Crystals of the Cu3Au type: Poisson's ratio, maximum atomic spin moment and Young's modulus

The numbers below are calculated, not measured: Poisson's ratio, maximum atomic spin moment and Young's modulus for 7 crystals of the Cu3Au type, obtained with PBEsol in GPAW.

```
crystal	Poisson's ratio	max. spin moment of an atom (μB)	Young's modulus (GPa)
FeRu3	0.2424	1.33	452.8
Co3Mo	0.2663	0.21	404.6
NiPt3	0.3390	0.75	258.2
GaNi3	0.3203	0.28	226.4
Fe3Ge	0.3417	2.10	201.1
Fe3Ag	0.3454	2.51	166.6
FeCu3	0.3899	2.53	108.2
```

There is a general tendency for the maximum atomic spin moment to be larger when the Poisson's ratio is higher, but it is a tendency, not a strict rule. Compare GaNi3 with FeRu3. Although GaNi3 has the higher Poisson's ratio, 0.3203 against 0.2424, its maximum atomic spin moment of 0.28 μB is smaller than that of FeRu3, 1.33 μB. Although NiPt3 and Fe3Ge nearly match in Poisson's ratio (0.3390, 0.3417), their maximum atomic spin moment values of 0.75 μB and 2.10 μB are clearly apart. Among the 4 crystals that contain iron, the mean maximum atomic spin moment is 2.12 μB. The remaining crystals give 0.41 μB. The largest maximum atomic spin moment in the table belongs to FeCu3 (2.53 μB). The smallest belongs to Co3Mo (0.21 μB).